## Formation energy, mean nearest-neighbour distance and density across crystals that contain tantalum

The table below lists the formation energy, mean nearest-neighbour distance and density of 12 crystals that contain tantalum, all calculated with MACE-MPA-0 in MACE 0.3.16.

| crystal | structure | formation energy (eV/atom) | mean nearest-neighbour distance (Å) | density (g/cm³) |
|---|---|---|---|---|
| LaTaO4 | Cmmm | -3.21 | 2.06 | 7.086 |
| Y3TaO7 | Cmme | -3.31 | 2.16 | 6.375 |
| Ta4Nb2C3 | Cm | -0.56 | 2.19 | 12.472 |
| Ba3CaTa2O9 | P6_3/mmc | -3.18 | 2.18 | 6.604 |
| Li5TaO5 | C2/m | -2.46 | 1.99 | 4.420 |
| TiTaN | P4/nmm | -0.85 | 2.13 | 10.553 |
| Ta2CN | P4/mmm | -0.79 | 2.22 | 14.697 |
| TaRu | R-3m | -0.05 | 2.71 | 14.441 |
| TiTaGe2O6 | P4/mmm | -2.12 | 2.06 | 6.151 |
| HfTaN | Pm | -1.10 | 2.19 | 14.309 |
| Ta2Ru2CN3 | P3m1 | -0.21 | 2.03 | 11.262 |
| K3TaNbSbO9 | Amm2 | -2.37 | 2.18 | 5.537 |

Looking down the columns, crystals with a higher density usually also show a larger mean nearest-neighbour distance. Ta2Ru2CN3 and K3TaNbSbO9 go against the trend. The density is higher for Ta2Ru2CN3 (11.262 g/cm³ versus 5.537 g/cm³), but the mean nearest-neighbour distance of Ta2Ru2CN3 (2.03 Å) is smaller than that of K3TaNbSbO9 (2.18 Å).